The table below lists the effective hole mass, effective electron mass and formation energy of 8 crystals that contain gallium, as calculated with PBE+D3(BJ) in CP2K 2026.2. The mean atomic mass is included for reference. It is fixed by the formula and does not come from the calculations.

```
crystal	hole mass (mₑ)	electron mass (mₑ)	formation energy (eV/atom)	mean atomic mass (u)
AlGa2P3 (P6_3mc)	0.29	0.331	-0.500	43.23
GaTeCl (Pnnm)	0.35	0.259	-0.790	77.59
GaAlN2 (R3m)	0.50	0.224	-1.009	31.18
AlGa3In4Se6S2 (P3m1)	0.22	0.121	-0.553	77.09
Ga2In2Se3S (P3m1)	0.19	0.099	-0.505	79.76
Al4Ga2Tl6Se9S3 (Cm)	0.92	0.084	-0.381	95.02
GaAlSb2 (Cm)	0.10	0.050	-0.081	85.06
GaAs (zinc blende)	0.05	0.020	-0.315	72.32
```

The highest formation energy in the table is found for GaAlSb2, at -0.081 eV/atom, and the lowest formation energy for GaAlN2, at -1.009 eV/atom. Crystals with a higher formation energy are generally found to have a smaller effective electron mass, although the trend is not followed in every case. Exceptions do occur. For AlGa2P3, a formation energy of -0.500 eV/atom is found together with an effective electron mass of 0.331 mₑ, and for GaAlN2, a formation energy of -1.009 eV/atom together with an effective electron mass of 0.224 mₑ. Thus AlGa2P3 has the higher formation energy, but its effective electron mass is larger. The crystals AlGa2P3 and Ga2In2Se3S have nearly the same formation energy (-0.500 eV/atom and -0.505 eV/atom), yet their values of effective electron mass differ clearly: 0.331 mₑ against 0.099 mₑ.